The maximum shift of a host atom, outward shift of the neighbours and maximum gap near the Fermi level of 12 point defects in crystals that contain gallium were computed at the PBEsol level with GPAW. The table below gives the results.

| crystal | crystal structure | defect | max. shift of a host atom (Å) | mean outward shift of neighbours (Å) | max. gap near the Fermi level (eV) |
|---|---|---|---|---|---|
| AlGa4As5 | R3m | Ga-on-Al antisite, cell of 40 atoms | 0.007 | 0.006 | 0.53 |
| GaAs | I-4m2 | As vacancy, −3% biaxial strain in the (001) plane, cell of 31 atoms | 0.600 | -0.437 | 0.38 |
| GaAlAs2 | Cm | Al vacancy (site 1 of 3), cell of 23 atoms | 0.269 | -0.188 | 0.66 |
| Ga6TeSe5 | – | Se vacancy (site 3 of 3), sheet, cell of 35 atoms | 0.331 | -0.278 | 0.80 |
| AlGa2As3 | Imm2 | Ga-on-Al antisite, cell of 30 atoms | 0.005 | 0.005 | 0.77 |
| Ga3AlAs4 | P3m1 | Al-on-Ga antisite (site 1 of 3), cell of 32 atoms | 0.007 | -0.006 | 0.67 |
| AlGaF6 | P4/mmm | Al vacancy, cell of 31 atoms | 0.061 | 0.006 | 5.03 |
| Al2GaAs3 | I-4m2 | Al-on-Ga antisite, cell of 30 atoms | 0.006 | -0.006 | 1.33 |
| AlGaCu2Se4 | I-4 | Ga-on-Al antisite, cell of 32 atoms | 0.029 | 0.026 | 0.38 |
| Ga2SeS | – | Se vacancy, sheet, cell of 31 atoms | 0.376 | -0.276 | 1.15 |
| Ga8Se7S | – | Se vacancy (site 1 of 3), sheet, cell of 31 atoms | 0.524 | -0.133 | 0.94 |
| Zn2GaCuS4 | I-42m | S vacancy, cell of 31 atoms | 0.630 | -0.082 | 1.21 |

Across the table, the maximum shift of a host atom ranged from 0.005 Å for the Ga-on-Al antisite in AlGa2As3 to 0.630 Å for the S vacancy in Zn2GaCuS4. In general, the outward shift of the neighbours was smaller where the maximum shift of a host atom was larger. Against this, the S vacancy in Zn2GaCuS4 had a larger maximum shift of a host atom than the Se vacancy in Ga6TeSe5 (0.630 Å and 0.331 Å), while its outward shift of the neighbours was larger (-0.082 Å and -0.278 Å). For the 7 entries that contain aluminium, the mean maximum shift of a host atom came to 0.055 Å. For the others it came to 0.492 Å.